**Calculated shear modulus and band gap of crystals that contain actinium**

This section collects shear modulus and band gap for 7 crystals that contain actinium. The values are results of PBEsol calculations carried out with the unnamed plane-wave code.

| crystal | structure | shear modulus (GPa) | band gap (eV) |
|---|---|---|---|
| Ac4BrCl3O4 | I4mm | 33.57 | 4.2 |
| Ac4Br3ClO4 | I4mm | 32.71 | 4.0 |
| Ac4AsPH4Br2 | C2/m | 38.57 | 1.3 |
| AcN | wurtzite | 16.71 | 0.0 |
| Ac2ZnHg | Heusler | 22.04 | 0.0 |
| Ac2ZnPb | Heusler | 15.34 | 0.0 |
| Ac2ZnGe | Heusler | 22.05 | 0.0 |

The shear modulus ranges from 15.34 GPa for Ac2ZnPb to 38.57 GPa for Ac4AsPH4Br2. The band gap and the shear modulus tend to rise together: a larger band gap usually comes with a higher shear modulus. An exception is found in Ac4BrCl3O4 and Ac4AsPH4Br2. The band gap is 4.2 eV for Ac4BrCl3O4 and 1.3 eV for Ac4AsPH4Br2, so Ac4BrCl3O4 has the larger band gap, while its shear modulus, 33.57 GPa, is lower than that of Ac4AsPH4Br2, 38.57 GPa. If the table is split into the 3 crystals that contain bromine and the remainder, the mean shear modulus is 34.95 GPa in the first group and 19.04 GPa in the second.